## Crystals that contain oxygen: calculated band gaps

For 11 crystals that contain oxygen, band gaps were computed using RPBE in SIESTA, and the results are collected below. Structures used here were first relaxed at the PBE level. No calculation lies behind the mean atomic mass. It is fixed by the composition in the formula.

```
crystal                    band gap (eV)  mean atomic mass (u)
HfNbPb2O6 (P4mm)                    0.00                  78.2
HfTa2O6 (P-3m1)                     0.00                  70.7
Ba2NbBiO6 (P4/mmm)                  0.00                  67.3
In2O3 (R-3c)                        1.06                  55.5
SnO2 (I4_1/amd)                     1.21                  50.2
Sr2ZrSnO6 (P4/mbm)                  2.59                  48.1
BaMnO3 (cubic perovskite)           0.32                  48.1
HfSiO4 (I4_1/a)                     4.86                  45.1
ZrHfTi2O8 (Pm)                      2.83                  41.1
SrMnO3 (I4/mcm)                     0.44                  38.1
ZnP2O6 (C2/c)                       4.97                  24.8
```

The mean atomic mass mostly runs against the band gap here, with some exceptions. Not every pair fits. Sr2ZrSnO6 has 2.59 eV for the band gap and SrMnO3 has 0.44 eV, but the mean atomic mass of Sr2ZrSnO6 (48.1 u) is higher than that of SrMnO3 (38.1 u).